We calculated the volume per atom, density, minimum optical phonon frequency and minimum direct gap for 9 crystals of three elements with optB88-vdW in CP2K, and the results are listed below.

\begin{tabular}{lrrrr}
\hline
crystal & volume per atom (Å³) & density (g/cm³) & min. optical phonon at Γ (cm⁻¹) & minimum direct gap (eV) \\
\hline
Ca2PCl (R-3m) & 25.42 & 2.4 & 99.0 & 1.73 \\
LiZnP (half-Heusler) & 16.13 & 3.5 & 228.8 & 1.30 \\
KCaBi (P4/nmm) & 40.78 & 3.9 & 55.4 & 1.18 \\
Ba3GeS4 (Pm-3m) & 31.21 & 4.1 & -200.1 & 1.45 \\
La2CdS4 (spinel) & 29.36 & 4.2 & 21.9 & 0.96 \\
Si2Ge3Sn (Imm2) & 24.47 & 4.4 & 63.4 & 0.19 \\
Hf2SnS6 (C2/m) & 22.93 & 5.4 & 56.2 & 1.16 \\
HfSiC2 (P3m1) & 13.11 & 7.3 & 172.4 & 1.35 \\
W2Te3Se (P3m1) & 25.64 & 9.0 & 18.8 & 0.69 \\
\hline
\end{tabular}

The minimum optical phonon frequency runs from −200.1 cm⁻¹ for Ba3GeS4 up to 228.8 cm⁻¹ for LiZnP. Crystals with a larger volume per atom mostly have a lower minimum optical phonon frequency. Here is one case that does not fit: the volume per atom is 25.42 Å³ for Ca2PCl and 22.93 Å³ for Hf2SnS6, while the minimum optical phonon frequency is 99.0 cm⁻¹ for Ca2PCl and 56.2 cm⁻¹ for Hf2SnS6, so Ca2PCl has the higher minimum optical phonon frequency of the two. On average, the minimum optical phonon frequency is −40.7 cm⁻¹ for the 3 crystals that contain sulfur and 106.3 cm⁻¹ for the remaining ones. If you spot a negative number among the phonon frequencies below, read it as an imaginary frequency. Imaginary frequencies mean the structure is not stable in the form shown.